Computed shear modulus and elastic constant C12 for a set of crystals that contain zinc

The following table reports the shear modulus and elastic constant C12 of 8 crystals that contain zinc. All values were computed at the PET-OMat-S level with UPET 0.3.1.

| crystal | structure | shear modulus (GPa) | C12 (GPa) |
|---|---|---|---|
| ZnSiAs2 | I-42d | 44.34 | 44.8 |
| ZnCd3Se4 | P-43m | 17.86 | 38.9 |
| ZnFeCuMo | P4mm | 58.31 | 82.8 |
| Sc2ZnPb | P4/mmm | 19.47 | 64.2 |
| HgZnTe2 | P-4m2 | 17.09 | 16.9 |
| Zn2TeS | R3m | 22.88 | 32.8 |
| MnZn | CsCl type | 30.45 | 85.1 |
| ZnHg3Se4 | P-43m | 16.69 | 38.5 |

- The shear modulus ranges from 16.69 GPa for ZnHg3Se4 to 58.31 GPa for ZnFeCuMo.
- The shear modulus tends to be higher where the elastic constant C12 is higher, although the trend is not strict.
- An exception is ZnCd3Se4: its elastic constant C12 (38.9 GPa) is higher than that of Zn2TeS (32.8 GPa), yet its shear modulus (17.86 GPa) is lower than that of Zn2TeS (22.88 GPa).